### Band gap and effective electron mass of crystals that contain arsenic

For this part of the report, 10 crystals that contain arsenic were calculated with PBE in CP2K 2026.2, and their band gap and effective electron mass are given in the table. Before these calculations, all structures had been relaxed with PBEsol. The mean atomic mass was not calculated in the runs. It was worked out from the chemical formula.

<table>
<tr><th>crystal</th><th>mean atomic mass (u)</th><th>band gap (eV)</th><th>electron mass (mₑ)</th></tr>
<tr><td>CaZn2As2 (P-3m1)</td><td>64.1</td><td>0.49</td><td>0.192</td></tr>
<tr><td>Al2Ga5InAs8 (Pm)</td><td>69.8</td><td>0.49</td><td>0.044</td></tr>
<tr><td>Ru3OsAs8 (C2/m)</td><td>91.1</td><td>0.53</td><td>0.740</td></tr>
<tr><td>Al3GaSbAs3 (Ima2)</td><td>62.1</td><td>0.53</td><td>0.136</td></tr>
<tr><td>Ba4As2O (I4/mmm)</td><td>102.2</td><td>0.67</td><td>0.194</td></tr>
<tr><td>Cd2As3I (C2/c)</td><td>96.1</td><td>0.82</td><td>0.246</td></tr>
<tr><td>K3Li3AsP (R3m)</td><td>30.5</td><td>1.11</td><td>0.200</td></tr>
<tr><td>TaNb2AsO10 (P-4)</td><td>43.0</td><td>2.75</td><td>0.590</td></tr>
<tr><td>Li6AsClO5 (F-43m)</td><td>17.8</td><td>3.85</td><td>0.571</td></tr>
<tr><td>Al4AsP3O16 (I-4)</td><td>22.2</td><td>4.92</td><td>0.812</td></tr>
</table>

Al4AsP3O16 came out with the largest effective electron mass, 0.812 mₑ, and Al2Ga5InAs8 with the smallest effective electron mass, 0.044 mₑ. I found that a larger effective electron mass usually went together with a larger band gap.

An exception to this was Ru3OsAs8: its effective electron mass (0.740 mₑ) was larger than that of K3Li3AsP (0.200 mₑ), but its band gap (0.53 eV) was smaller than that of K3Li3AsP (1.11 eV). Splitting the table into the 4 crystals that contain oxygen and the rest gave a mean effective electron mass of 0.542 mₑ for the first group and 0.260 mₑ for the second.

Calculations with PBE usually give band gaps below the measured values.